### Crystals that contain niobium: effective hole mass and band gap

Calculated with r2SCAN+rVV10 in VASP: effective hole mass and band gap of 7 crystals that contain niobium. All crystals were relaxed with r2SCAN first. The mean atomic mass is not a calculated result. It follows from the formula.

| crystal | mean atomic mass (u) | hole mass (mₑ) | band gap (eV) |
|---|---|---|---|
| Sc2TaNbN4O2 (Amm2) | 45.2 | 0.596 | 1.64 |
| K2NbAgS4 (Fddd) | 50.9 | 1.433 | 2.42 |
| TaNbIn2O8 (P2) | 52.6 | 1.995 | 3.87 |
| Nb2Pd3S8 (Pbam) | 58.6 | 0.767 | 0.80 |
| K2NbSbO6 (Amm2) | 38.9 | 1.260 | 1.23 |
| Nb2O5 (Pmmn) | 38.0 | 2.175 | 2.69 |
| Ba3MgNb2O9 (P-3m1) | 51.1 | 1.299 | 3.25 |

Of all entries, Nb2O5 shows the largest effective hole mass (2.175 mₑ) and Sc2TaNbN4O2 the smallest (0.596 mₑ). As a rule, where the band gap is larger, the effective hole mass is larger too. Sc2TaNbN4O2 and Nb2Pd3S8 go against this. Sc2TaNbN4O2 has the larger band gap (1.64 eV against 0.80 eV), yet its effective hole mass is smaller: 0.596 mₑ against 0.767 mₑ.